## Crystals of space group P-3m1 that contain silicon: formation energy and minimum optical phonon frequency

This table collects 6 crystals of space group P-3m1 that contain silicon together with their formation energy and minimum optical phonon frequency. The values come from calculations with PBE, run in VASP 6.6.1.

| crystal | formation energy (eV/atom) | min. optical phonon at Γ (cm⁻¹) |
|---|---|---|
| CeCuSiH | -0.552 | 107.3 |
| Ni2RuSi6 | -0.345 | 73.6 |
| CaAl2Si2 | -0.303 | 118.4 |
| Rb2PtSi2 | -0.053 | 13.3 |
| Si2Ge | 0.019 | 72.5 |
| SiGe3 | 0.027 | 48.9 |

As a general tendency, the minimum optical phonon frequency is lower where the formation energy is higher. The trend is not followed by CaAl2Si2 and CeCuSiH. The formation energy of CaAl2Si2 is higher (-0.303 eV/atom, against -0.552 eV/atom for CeCuSiH), while the minimum optical phonon frequency of CaAl2Si2, at 118.4 cm⁻¹, is higher than the 107.3 cm⁻¹ of CeCuSiH. The formation energy runs from -0.552 eV/atom for CeCuSiH up to 0.027 eV/atom for SiGe3.